Formation energy and volume per atom of crystals that contain gallium, a worked exercise

For this exercise we take 19 crystals that contain gallium and tabulate their formation energy and volume per atom. Every value was calculated with PBE, using CP2K.

| crystal | structure | formation energy (eV/atom) | volume per atom (Å³) |
|---|---|---|---|
| Sr2NbGaO6 | Fm-3m | -2.67 | 12.822 |
| CaGa4 | C2/m | -0.36 | 20.907 |
| Ga4AsP2N | R3m | -0.25 | 19.411 |
| AlGaO3 | R32 | -2.38 | 9.460 |
| ScAl2Ga3As6 | P3m1 | -0.47 | 24.716 |
| GaInN2 | R3m | -0.13 | 14.088 |
| GaCuTe2 | R-3m | -0.10 | 23.596 |
| AlGa5P6 | Cm | -0.49 | 21.021 |
| GaIn2AsP2 | Imm2 | -0.30 | 25.723 |
| AlGa2InO6 | P-3m1 | -1.92 | 11.171 |
| Al3Ga2As2P3 | Cm | -0.53 | 22.036 |
| Al2GaAs2N | P3m1 | -0.26 | 19.451 |
| Ga2SiGeO7 | Cm | -1.91 | 11.547 |
| ScGaN2 | C2/m | -0.96 | 10.762 |
| Al2GaCo2 | P3m1 | -0.37 | 13.653 |
| Ga5BiSb4 | R3m | -0.13 | 30.992 |
| Ga2In2SbAsP2 | Pmm2 | -0.23 | 26.757 |
| La2AlGaO6 | R-3 | -2.92 | 11.755 |
| Al3GaIn2N6 | Cm | -0.73 | 12.539 |

The volume per atom and the formation energy broadly rise together: the crystals with a larger volume per atom are, for the most part, those with a higher formation energy. This does not hold for every pair. Although the volume per atom of ScAl2Ga3As6 (24.716 Å³) is larger than that of GaInN2 (14.088 Å³), the formation energy of ScAl2Ga3As6 is lower: -0.47 eV/atom against -0.13 eV/atom.

Of all the crystals listed, GaCuTe2 has the highest formation energy (-0.10 eV/atom) and La2AlGaO6 the lowest (-2.92 eV/atom). Of the crystals listed, 5 contain oxygen. Their mean formation energy is -2.36 eV/atom, against -0.38 eV/atom for the others. PBE usually gives volumes slightly larger than measured, and so densities slightly too low.